**Formation energy, minimum direct gap and volume per atom for a set of crystals of four elements**

This table holds the formation energy, minimum direct gap and volume per atom that I calculated for 6 crystals of four elements. The calculations were done with r2SCAN+SOC in the unnamed plane-wave code.

| crystal | formation energy (eV/atom) | minimum direct gap (eV) | volume per atom (Å³) |
|---|---|---|---|
| HfZnCu2Se4 (I-42m) | −0.7442 | 1.165 | 22.915 |
| In2CuAgS4 (I-4) | −0.6216 | 0.429 | 22.815 |
| ZnCdSeS (R3m) | −0.8401 | 1.556 | 24.007 |
| AlGa3As3P (Pmm2) | −0.5170 | 1.384 | 22.148 |
| Al3Ga2InN6 (P3m1) | −0.9846 | 1.757 | 11.543 |
| TlCu2BSe4 (I-4) | −0.2051 | 0.201 | 21.014 |

On the whole, a larger minimum direct gap goes with a lower formation energy in this table. An exception is AlGa3As3P: its minimum direct gap (1.384 eV) is larger than that of HfZnCu2Se4 (1.165 eV), yet its formation energy (−0.5170 eV/atom) is higher than that of HfZnCu2Se4 (−0.7442 eV/atom). I find the highest formation energy for TlCu2BSe4 (−0.2051 eV/atom) and the lowest for Al3Ga2InN6 (−0.9846 eV/atom). The 3 crystals that contain copper have a mean formation energy of −0.5236 eV/atom. The others have a mean of −0.7806 eV/atom. Calculations of this kind say nothing about whether each of these crystals can be made, and some exist only on paper.